**Maximum atomic spin moment and maximum shift of a host atom across yttrium vacancies in crystals that contain oxygen**

This table covers 8 yttrium vacancies in crystals that contain oxygen. Its columns give the maximum atomic spin moment and maximum shift of a host atom, computed with r2SCAN using the unnamed plane-wave code.

| crystal | crystal structure | defect | max. spin moment of an atom (μB) | max. shift of a host atom (Å) |
|---|---|---|---|---|
| Y2Sc4O9 | R3 | Y vacancy (7-fold site), cell of 59 atoms | 0.653 | 0.709 |
| LaY3O6 | P3m1 | Y vacancy (site 2 of 3), cell of 29 atoms | 0.516 | 0.621 |
| Y2ScAlO6 | R3 | Y vacancy (site 2 of 2), cell of 39 atoms | 0.584 | 0.346 |
| Y2Zr2O7 | Fd-3m | Y vacancy, cell of 43 atoms | 0.211 | 0.345 |
| YNbO4 | C2/c | Y vacancy, cell of 23 atoms | 0.577 | 0.342 |
| Y2TaNbO8 | C2 | Y vacancy (site 1 of 2), cell of 23 atoms | 0.598 | 0.316 |
| LaYAl2O6 | R32 | Y vacancy, cell of 39 atoms | 0.378 | 0.214 |
| YAlO3 | Imma | Y vacancy, cell of 39 atoms | 0.633 | 0.159 |

In the table, the Y vacancy in Y2Sc4O9 has the largest maximum shift of a host atom. That value is 0.709 Å. At the other end sits the Y vacancy in YAlO3, with 0.159 Å. For these crystals, the maximum shift of a host atom and the maximum atomic spin moment show no clear link. Group the crystals. The 3 that contain aluminium have a mean maximum shift of a host atom of 0.240 Å. The remaining ones have a mean of 0.467 Å. Take the Y vacancy in Y2ScAlO6 and the Y vacancy in Y2Zr2O7. The maximum shift of a host atom barely differs, 0.346 Å versus 0.345 Å. The maximum atomic spin moment does differ, 0.584 μB versus 0.211 μB.